Here we look at 20 crystals that contain nickel. The table shows their maximum lasting d-shell moment and Sommerfeld coefficient. We calculated these values with PBEsol+DMFT, using w2dynamics. The crystal structures were relaxed before these calculations. This was done with another method, PBEsol. DMFT describes the paramagnet at 600 K.

| crystal | max. lasting moment of a d shell (μB) | Sommerfeld coefficient γ (mJ/(K²·mol of atoms)) |
|---|---|---|
| SrTiNiAs2 (I-4m2) | 0.1 | 0.31 |
| Ni3Ge (Cu3Au type) | 0.1 | 1.95 |
| NiS (NiAs type) | 0.2 | 2.00 |
| NiSe2 (Pa-3) | 0.2 | 2.08 |
| NiSe (NiAs type) | 0.2 | 2.29 |
| NiBr3 (R-3c) | 0.3 | 2.44 |
| NiAg2GeSe4 (Pmn2_1) | 0.4 | 2.79 |
| Ni2Ir7 (P-31m) | 0.1 | 3.03 |
| Al3Fe4Ni (Cmmm) | 0.7 | 4.97 |
| CoNi2Pt12 (I4/m) | 1.6 | 6.24 |
| CrNi5 (Cmmm) | 1.6 | 7.42 |
| Mn2NiS4 (C2/m) | 1.2 | 7.50 |
| FeNiP (P-62m) | 1.0 | 8.92 |
| Mn2FeNi (P2/m) | 1.5 | 11.21 |
| Co2NiIr (P4/mmm) | 0.7 | 11.25 |
| Co3NiCu4 (Pm) | 1.2 | 16.11 |
| CoNi3Ag4 (R3m) | 1.6 | 17.53 |
| Co3Ni5 (P2/m) | 1.1 | 20.46 |
| Co5Ni4 (I4/mmm) | 0.9 | 21.77 |
| CoNi7 (Fm-3m) | 1.4 | 22.26 |

The table contains 3 crystals that contain selenium. For these, the mean maximum lasting d-shell moment comes to 0.3 μB. For all others it comes to 0.9 μB. The maximum lasting d-shell moment and the Sommerfeld coefficient tend to move together. Where the maximum lasting d-shell moment is larger, the Sommerfeld coefficient is usually larger too. A few crystals may not follow this. Not every crystal follows this trend. Compare CoNi2Pt12 with Co5Ni4. CoNi2Pt12 has the larger maximum lasting d-shell moment of the two, 1.6 μB against 0.9 μB. Yet its Sommerfeld coefficient is smaller, 6.24 mJ/(K²·mol of atoms) against 21.77 mJ/(K²·mol of atoms).